Volume per atom and density for a set of crystals that contain carbon

We calculate the volume per atom and density of 14 crystals that contain carbon. We use r2SCAN and run the calculations in the unnamed plane-wave code. The table below shows the results. The column of mean atomic mass needs no calculation. The formula determines it.

| crystal | structure | volume per atom (Å³) | mean atomic mass (u) | density (g/cm³) |
|---|---|---|---|---|
| CO2 | I-42d | 7.56 | 15 | 3.22 |
| SiC2 | P3m1 | 8.89 | 17 | 3.24 |
| H4CN2O | P-42_1m | 9.08 | 8 | 1.37 |
| H6C2SO2 | Cmcm | 9.57 | 9 | 1.49 |
| Ge2CN4 | Pm | 10.06 | 30 | 5.03 |
| SnC3 | P-4m2 | 10.30 | 39 | 6.24 |
| CeCr2B2C | P4/mmm | 11.60 | 46 | 6.63 |
| HfC | NiAs type | 12.44 | 95 | 12.71 |
| RbCdCO3F | P-6m2 | 14.59 | 40 | 4.50 |
| CdP2C | P-4m2 | 16.31 | 47 | 4.75 |
| H3C5I2N | Fmm2 | 17.28 | 30 | 2.89 |
| W2Se2C | P-3m1 | 17.43 | 108 | 10.24 |
| ZnSb2C | P-4m2 | 21.85 | 80 | 6.10 |
| H2CI2 | Fmm2 | 23.83 | 54 | 3.73 |

Crystals with a higher density mostly have a higher mean atomic mass as well. An exception is SnC3 against H2CI2: SnC3 has the higher density of the two (6.24 g/cm³ against 3.73 g/cm³), yet its mean atomic mass of 39 u is lower than that of H2CI2 (54 u).

Compare the volumes per atom: 23.83 Å³ for H2CI2 and 10.30 Å³ for SnC3. The extra room in H2CI2 more than offsets its heavier atoms. That is why H2CI2 is the less dense crystal. Group the crystals. Those that contain hydrogen (4 of them) average 2.37 g/cm³ in density. The remaining ones average 6.27 g/cm³.